Calculations with UPET 0.3.1 at the PET-MAD-S 1.6 level yielded the density and volume per atom reported below for 12 crystals of space group Fdd2. The column of mean atomic masses is derived from the formulas and is not a result of the calculations.

```
crystal	mean atomic mass (u)	density (g/cm³)	volume per atom (Å³)
CaSbBr	80.6	4.2	31.7
Sb2O3	58.3	4.5	21.6
BaSbBr	113.0	4.7	39.6
NaBiS2	74.0	5.1	23.9
TiAlAs	49.9	5.2	15.8
TiSiGe	49.5	5.5	14.8
ZrSiGe	64.0	6.1	17.5
Ag2O3	52.7	7.1	12.4
In2O3	55.5	7.5	12.2
HfSiGe	93.1	9.2	16.8
TaSiGe	93.9	10.3	15.1
Au2O3	88.4	11.1	13.2
```

Of all entries, BaSbBr shows the largest volume per atom, 39.6 Å³, and In2O3 the smallest, 12.2 Å³. The density tends to decrease as the volume per atom increases, so that crystals whose volume per atom is larger mostly show a lower density.

Not all pairs follow the trend. For HfSiGe, the volume per atom is larger than for TiSiGe (16.8 Å³ against 14.8 Å³), while the density of HfSiGe (9.2 g/cm³) is higher than that of TiSiGe (5.5 g/cm³). Despite a larger volume per atom, HfSiGe is denser than TiSiGe. The reason is the heavier average atom of HfSiGe, with a mean atomic mass of 93.1 u compared with 49.5 u for TiSiGe. In the series TiSiGe 14.8 Å³, ZrSiGe 17.5 Å³, HfSiGe 16.8 Å³, in which a single element is replaced by the next one down its group, the volume per atom does not change monotonically. Averaged over the 3 crystals that contain antimony, the volume per atom is 31.0 Å³, compared with 15.7 Å³ for the others.